Effective electron mass, effective hole mass and minimum direct gap of crystals that contain zirconium

For 13 crystals that contain zirconium, we calculated effective electron mass, effective hole mass and minimum direct gap with PBEsol in CP2K. The results are in the table. The relaxed structures come from r2SCAN. Unlike the other columns, the mean atomic mass follows directly from the formula.

| crystal | electron mass (mₑ) | hole mass (mₑ) | mean atomic mass (u) | minimum direct gap (eV) |
|---|---|---|---|---|
| KYZr2O6 (Amm2) | 1.1 | 1.593 | 40.6 | 4.0 |
| ZrSiSn2O6 (Amm2) | 0.3 | 0.437 | 45.3 | 1.9 |
| Zr3SiO8 (P2/m) | 0.7 | 2.064 | 35.8 | 2.5 |
| ZrGe2O6 (Immm) | 0.2 | 1.614 | 36.9 | 0.9 |
| BaZrAl2O6 (I-42m) | 1.8 | 0.946 | 37.9 | 3.0 |
| ZrSi2GeO8 (Cm) | 0.6 | 2.689 | 29.0 | 4.1 |
| ZrHfSnO6 (P3m1) | 0.7 | 0.924 | 53.8 | 3.0 |
| BaZrTi2O7 (Imma) | 0.8 | 0.727 | 39.7 | 2.4 |
| Zr3Si3N8 (P-6) | 0.5 | 3.635 | 33.6 | 2.0 |
| ZrSiPb2O6 (Amm2) | 0.3 | 0.427 | 63.0 | 2.1 |
| ZrHfTi2O8 (Pm) | 1.3 | 1.846 | 41.1 | 3.4 |
| BaZrAl2O6 (R32) | 1.1 | 0.999 | 37.9 | 3.1 |
| ZrSiGe2O6 (Amm2) | 0.5 | 0.847 | 36.1 | 3.0 |

In effective electron mass, ZrGe2O6 sits at the bottom with 0.2 mₑ. BaZrAl2O6 (I-42m) sits at the top with 1.8 mₑ. In most cases, the crystal with the larger minimum direct gap also has the larger effective electron mass.

The trend fails for ZrSi2GeO8 and BaZrAl2O6 (I-42m). ZrSi2GeO8 has the larger minimum direct gap of the two, 4.1 eV against 3.0 eV. Still, its effective electron mass is smaller, at 0.6 mₑ against 1.8 mₑ. The 3 crystals that contain barium have a mean effective electron mass of 1.2 mₑ. For the others, the mean is 0.6 mₑ.

These calculations do not show whether all of these crystals can be made. Some exist only on paper.